**Computed mean nearest-neighbour distance and effective hole mass of crystals that contain phosphorus**

This record gives calculated mean nearest-neighbour distance and effective hole mass for 8 crystals that contain phosphorus. The calculations were run in Quantum ESPRESSO with PBEsol.

```
crystal           mean nearest-neighbour distance (Å)  hole mass (mₑ)
YScP2O8 (I-4m2)                                 1.663           2.671
NaP2HO6 (R32)                                   1.720           2.243
P2Se5 (Fdd2)                                    2.167           0.833
AlGa3AsP3 (Cm)                                  2.365           0.199
Ga3InP4 (P3m1)                                  2.377           0.258
Al6AsP5 (P-4m2)                                 2.378           0.334
AlIn2P3 (Imm2)                                  2.422           0.222
Ga3In2As3P2 (Cm)                                2.433           0.074
```

A larger effective hole mass mostly went together with a smaller mean nearest-neighbour distance. Al6AsP5 and AlGa3AsP3 went against this trend. Al6AsP5 had the larger effective hole mass of the two (0.334 mₑ against 0.199 mₑ), yet its mean nearest-neighbour distance was larger: 2.378 Å against 2.365 Å. The mean nearest-neighbour distance was largest for Ga3In2As3P2 (2.433 Å) and smallest for YScP2O8 (1.663 Å).